### Formation energy and static permittivity across crystals of space group P3_121, computed values

For 12 crystals of space group P3_121 we computed the formation energy and static permittivity with PBEsol in VASP 6.6.1, and the results are collected in the table.

```
crystal	formation energy (eV/atom)	static relative permittivity
ZrO2	-3.19	5.4
TiO2	-3.04	8.1
SiO2	-2.88	4.6
B2O3	-2.45	5.6
BPO4	-2.39	5.8
InPO4	-2.03	9.7
GeO2	-1.70	6.4
SnO2	-1.38	8.5
AlNO4	-1.12	7.9
CO2	-0.90	8.4
B2S3	-0.30	8.8
SiSe2	-0.30	11.4
```

The formation energy neither rises nor falls all the way in the series CO2 −0.90 eV/atom, SiO2 −2.88 eV/atom, GeO2 −1.70 eV/atom, SnO2 −1.38 eV/atom, although only one element changes, each time to the one below it in the same group. If you compare two crystals from the table, the one with the higher formation energy usually also has the higher static permittivity. The tendency does not hold for BPO4 and TiO2. The formation energy of BPO4 is higher, −2.39 eV/atom compared with −3.04 eV/atom, but its static permittivity, 5.8, is lower than that of TiO2, 8.1.